### Crystals that contain lithium: calculated refractive index, static permittivity and minimum optical phonon frequency

We have now completed PBE calculations in Quantum ESPRESSO for 13 crystals that contain lithium, and the table below gives the resulting refractive index, static permittivity and minimum optical phonon frequency for each of them.

```
crystal   structure  long-wavelength refractive index  static relative permittivity  min. optical phonon at Γ (cm⁻¹)
Li2HIO         Pnma                               1.7                          5.03                             30.2
LiI        wurtzite                               1.8                          5.20                             32.3
Na3LiBr4      P-43m                               1.5                          4.30                             41.4
LiBr       wurtzite                               1.7                          4.98                             46.0
LiNbO2     P6_3/mmc                               2.9                         15.80                             65.9
CaLiInF6      P-31c                               1.5                          7.49                             79.2
LiTaO3         Cmcm                               1.8                          9.10                             80.2
CaLiGaF6      P-31c                               1.5                          7.25                             86.8
Li2CO3         C2/c                               1.5                          5.49                             98.7
LiBeAs       P4/nmm                               3.0                         16.20                            109.2
LiRhO2         R-3m                               2.7                         31.39                            115.2
Li8PbO6         R-3                               1.9                         13.18                            164.2
Li3Sb         Fm-3m                               3.2                         23.08                            166.4
```

The highest minimum optical phonon frequency in the table belongs to Li3Sb (166.4 cm⁻¹), and the lowest to Li2HIO (30.2 cm⁻¹). In most cases, the crystals whose minimum optical phonon frequency is higher are also those whose static permittivity is higher. Against this trend, Li2CO3 combines a higher minimum optical phonon frequency than LiNbO2 (98.7 cm⁻¹ versus 65.9 cm⁻¹) with a static permittivity that is lower (5.49 versus 15.80).